Debye temperature and Young's modulus of crystals that contain strontium, calculated values

For this sheet I ran PET-MAD-S 1.6 calculations in UPET on 7 crystals that contain strontium. The table gives the resulting Debye temperature and Young's modulus.

```
crystal             structure  elastic Debye temperature (K)  Young's modulus (GPa)
Sr2AlInSn2             P6_3mc                            233                   60.8
LiSrH3       cubic perovskite                            584                   99.9
BaSr3S4                 Pm-3m                            317                   81.3
SrLa                     R-3m                            129                   20.8
SrCa3Hg2Sn2             P-4m2                            257                   82.3
SrBi3              Cu3Au type                            107                   26.4
BaSrCl4                  Pmmn                            214                   35.6
```

In most cases, the crystal with the higher Young's modulus also has the higher Debye temperature. I note an exception in SrCa3Hg2Sn2 and BaSr3S4: SrCa3Hg2Sn2 has the higher Young's modulus (82.3 GPa, against 81.3 GPa for BaSr3S4), while its Debye temperature of 257 K is lower than the 317 K of BaSr3S4.